## Minimum direct gaps for a set of crystals of space group P-4m2

With PBE0 in VASP, the minimum direct gaps were calculated for 14 crystals of space group P-4m2. The table collects the results. All structures were first relaxed with PBEsol, and these relaxed structures were used here. No calculation is needed for the mean atomic mass, which follows from the formula alone.

<table>
<tr><th>crystal</th><th>mean atomic mass (u)</th><th>minimum direct gap (eV)</th></tr>
<tr><td>KNaHgTe2</td><td>103.6</td><td>1.160</td></tr>
<tr><td>Ga3InSb4</td><td>101.4</td><td>1.388</td></tr>
<tr><td>InAlSb2</td><td>96.3</td><td>1.942</td></tr>
<tr><td>GaAlSb2</td><td>85.1</td><td>1.905</td></tr>
<tr><td>In2AsP</td><td>83.9</td><td>1.601</td></tr>
<tr><td>GaInAs2</td><td>83.6</td><td>1.350</td></tr>
<tr><td>Ga3InAs4</td><td>78.0</td><td>1.689</td></tr>
<tr><td>GaAlAs2</td><td>61.6</td><td>2.599</td></tr>
<tr><td>CuAgCl2</td><td>60.6</td><td>2.791</td></tr>
<tr><td>LaNbO4</td><td>49.3</td><td>4.165</td></tr>
<tr><td>GaAlP2</td><td>39.7</td><td>3.059</td></tr>
<tr><td>ZrTiO4</td><td>33.8</td><td>4.778</td></tr>
<tr><td>ZrTi3O8</td><td>30.2</td><td>4.666</td></tr>
<tr><td>TiSi3C4</td><td>22.5</td><td>2.925</td></tr>
</table>

The largest minimum direct gap in the table belongs to ZrTiO4, at 4.778 eV, and the smallest to KNaHgTe2, at 1.160 eV. Across the table, a smaller minimum direct gap is mostly found in crystals whose mean atomic mass is higher. One exception is InAlSb2: its mean atomic mass is higher than that of GaInAs2 (96.3 u against 83.6 u), yet its minimum direct gap is larger, at 1.942 eV against 1.350 eV. In the series GaAlP2 3.059 eV, GaAlAs2 2.599 eV, GaAlSb2 1.905 eV, only one element changes, moving down its group, and the minimum direct gap falls step by step.